The following table summarizes the band gap, electron affinity and ionisation energy of 9 single layers, as calculated with GPAW 26.7.0 at the PBE0@PBE level. The crystal structures had been relaxed beforehand with PBEsol.

```json
[
  {"crystal": "InI3", "band gap (eV)": 3.45, "electron affinity (eV)": 3.9, "ionisation energy (eV)": 7.32},
  {"crystal": "BiSbTeSe2", "band gap (eV)": 1.95, "electron affinity (eV)": 4.2, "ionisation energy (eV)": 6.18},
  {"crystal": "Pb4TeSe3", "band gap (eV)": 2.00, "electron affinity (eV)": 2.9, "ionisation energy (eV)": 4.91},
  {"crystal": "SnSe2", "band gap (eV)": 2.08, "electron affinity (eV)": 4.7, "ionisation energy (eV)": 6.79},
  {"crystal": "CdF2", "band gap (eV)": 6.70, "electron affinity (eV)": 4.1, "ionisation energy (eV)": 10.78},
  {"crystal": "PtSnSe4", "band gap (eV)": 2.19, "electron affinity (eV)": 4.1, "ionisation energy (eV)": 6.32},
  {"crystal": "WMoO4", "band gap (eV)": 2.57, "electron affinity (eV)": 4.6, "ionisation energy (eV)": 7.21},
  {"crystal": "WMoSe4", "band gap (eV)": 2.77, "electron affinity (eV)": 3.0, "ionisation energy (eV)": 5.74},
  {"crystal": "WMoS4", "band gap (eV)": 3.09, "electron affinity (eV)": 3.3, "ionisation energy (eV)": 6.40}
]
```

The ionisation energy ranges from 4.91 eV for Pb4TeSe3 to 10.78 eV for CdF2. A larger band gap is generally accompanied by a higher ionisation energy, although the trend is not strict. Contrary to this tendency, WMoSe4 has a larger band gap than SnSe2 (2.77 eV against 2.08 eV), while its ionisation energy is lower (5.74 eV against 6.79 eV). For the 5 crystals that contain selenium, the ionisation energy averages 5.99 eV, against 7.93 eV for all other entries.